Crystals with the zinc-blende structure compared by band gaps

Calculated values of band gaps for 8 crystals with the zinc-blende structure are collected in the table. The calculations used RPBE in GPAW. The crystal structures were relaxed beforehand with another method, PBE. The mean atomic mass is not a result of the calculations but follows directly from the formula.

| crystal | mean atomic mass (u) | band gap (eV) |
|---|---|---|
| BN | 12.4 | 4.5 |
| AlP | 29.0 | 1.7 |
| AlAs | 51.0 | 1.6 |
| GaAs | 72.3 | 0.3 |
| AlSb | 74.4 | 1.3 |
| InAs | 94.9 | 0.0 |
| CdTe | 120.0 | 0.7 |
| HgTe | 164.1 | 0.0 |

Replacing one element by the next heavier member of its group, as in AlP 1.7 eV, AlAs 1.6 eV, AlSb 1.3 eV, lowers the band gap at every step. The band gap and the mean atomic mass tend to move in opposite directions: a crystal whose band gap is larger usually has a lower mean atomic mass. AlSb runs against this: its band gap is larger than that of GaAs (1.3 eV against 0.3 eV), yet its mean atomic mass, 74.4 u, is higher than the 72.3 u of GaAs. Band gaps calculated with RPBE are usually smaller than measured ones.